# Table of mean nearest-neighbour distance and density for crystals that contain indium

The table lists the mean nearest-neighbour distance and density of 8 crystals that contain indium, calculated with PBE in the unnamed code. Mean atomic mass comes from the formula alone, not from the calculations. The list may include crystals that cannot be made. Such calculations do not decide this, and some entries exist only on paper.

| crystal | mean atomic mass (u) | mean nearest-neighbour distance (Å) | density (g/cm³) |
|---|---|---|---|
| Hf6In5 (P6_3/mmc) | 150 | 3.0106 | 10.908 |
| Hf2InC (P6_3/mmc) | 121 | 2.4951 | 11.261 |
| LaInPd (P-62m) | 120 | 2.9815 | 8.117 |
| LiIn2Ag2 (R-3m) | 90 | 2.8518 | 7.417 |
| Al3GaIn4Se12 (R3) | 78 | 2.5889 | 5.418 |
| InCuSnO4 (Pmc2_1) | 52 | 2.0411 | 6.523 |
| AlGaIn2N4 (Cm) | 48 | 1.9824 | 5.852 |
| ScAlIn2N4 (Pmm2) | 45 | 2.1843 | 6.408 |

Mean nearest-neighbour distance and mean atomic mass tend to rise together in this table. The tendency fails for LiIn2Ag2 and Hf2InC. Although LiIn2Ag2 has the larger mean nearest-neighbour distance (2.8518 Å against 2.4951 Å), its mean atomic mass is lower (90 u against 121 u). The largest mean nearest-neighbour distance in the table belongs to Hf6In5 (3.0106 Å), the smallest to AlGaIn2N4 (1.9824 Å).